### Computed volume per atom and density of crystals that contain copper

This table holds calculated volume per atom and density for 13 crystals that contain copper. The calculations used PBE+D3(BJ) and were run in CP2K. The mean atomic mass column is derived from the formulas, not from the calculations.

| crystal | structure | volume per atom (Å³) | density (g/cm³) | mean atomic mass (u) |
|---|---|---|---|---|
| CuAu2 | P-3m1 | 15.53 | 16.302 | 152.5 |
| Cu3Bi | Fm-3m | 15.85 | 10.464 | 99.9 |
| CuAg5Sn2 | Pm | 17.92 | 9.731 | 105.0 |
| SrCuBiSe3 | Cmcm | 24.64 | 6.707 | 99.5 |
| Cu2AgN | P4/mmm | 15.48 | 6.677 | 62.2 |
| CuAgAs2Te2 | Pmn2_1 | 26.75 | 5.965 | 96.1 |
| InCu3O2 | R-3m | 15.91 | 5.871 | 56.2 |
| AlCu | P4/mmm | 12.92 | 5.819 | 45.3 |
| MgZnCu | Imma | 14.75 | 5.751 | 51.1 |
| Cu2GeSe3 | Imm2 | 21.72 | 5.565 | 72.8 |
| Cu2ClF | P4/mmm | 14.05 | 5.365 | 45.4 |
| CuBr | zinc blende | 22.83 | 5.216 | 71.7 |
| InCuF4 | C2/m | 14.45 | 4.872 | 42.4 |

Of the crystals in the table, CuAu2 has the highest density, at 16.302 g/cm³, and InCuF4 has the lowest density, at 4.872 g/cm³. Crystals with a higher density mostly have a higher mean atomic mass as well.

AlCu does not follow this: its density is higher than that of CuBr (5.819 g/cm³ against 5.216 g/cm³), yet its mean atomic mass is lower (45.3 u against 71.7 u). Density is mean atomic mass over volume per atom, so CuBr can be less dense than AlCu while having heavier atoms. Its atoms take up more room, 22.83 Å³ against 12.92 Å³.